Each row holds one of 13 crystals of space group P4/mmm, with its mean nearest-neighbour distance and Fermi velocity as calculated by r2SCAN in GPAW.

```
crystal,mean nearest-neighbour distance (Å),mean Fermi velocity (×10⁵ m/s)
ZrVC2,2.2066,4.13
Al2CoRu,2.5146,4.57
NiRuGe2,2.5569,4.55
ZrTaSi2,2.6185,5.00
TaCo2Ir,2.6288,3.50
TiRu2W,2.6414,4.65
NbAlRu2,2.6608,4.50
ZrHfSi2,2.6876,4.17
NbRh,2.7929,6.25
ZnSnSe2,2.8334,8.79
ZnSnTeSe,2.8906,7.81
ZrAl,2.9913,5.29
SnPb,3.0956,12.44
```

A larger mean nearest-neighbour distance generally goes with a higher Fermi velocity in this table. ZrHfSi2 breaks the pattern relative to ZrTaSi2. Its mean nearest-neighbour distance is larger (2.6876 Å against 2.6185 Å), while its Fermi velocity is lower (4.17 ×10⁵ m/s against 5.00 ×10⁵ m/s).

A further exception involves TaCo2Ir and Al2CoRu. TaCo2Ir has the larger mean nearest-neighbour distance (2.6288 Å against 2.5146 Å), but its Fermi velocity is lower (3.50 ×10⁵ m/s against 4.57 ×10⁵ m/s). At 3.0956 Å, the mean nearest-neighbour distance of SnPb is the largest in the table. ZrVC2 sits at the other end with 2.2066 Å.